For 10 crystals that contain nitrogen we calculated the band gaps with TASK, using GPAW, and the results are collected in the table below. All structures were relaxed with r2SCAN before these calculations. The mean atomic mass is not a result of the calculations but follows directly from the formula.

```
crystal            mean atomic mass (u)  band gap (eV)
Cu3N (ReO3 type)                  51.16          0.242
Sr2HgN2 (I4/mmm)                  80.77          1.075
YN (P6_3/mmc)                     51.46          1.713
YInN2 (C2/m)                      57.94          2.136
Zr2N2O (I4/mmm)                   45.29          2.462
YGaN2 (C2/m)                      46.66          2.567
GaN (zinc blende)                 41.87          2.918
GaN (P4_2/mnm)                    41.87          3.173
Al6AsN5 (P31m)                    25.57          4.421
ZnSiN2 (Pna2_1)                   30.37          4.608
```

The band gap is largest for ZnSiN2 (4.608 eV) and smallest for Cu3N (0.242 eV). The band gap and the mean atomic mass broadly move in opposite directions: a larger band gap usually comes with a lower mean atomic mass. YInN2 and Cu3N go against this tendency: with a band gap of 2.136 eV, YInN2 exceeds Cu3N (0.242 eV) in this respect, yet its mean atomic mass, 57.94 u, is higher than that of Cu3N, 51.16 u.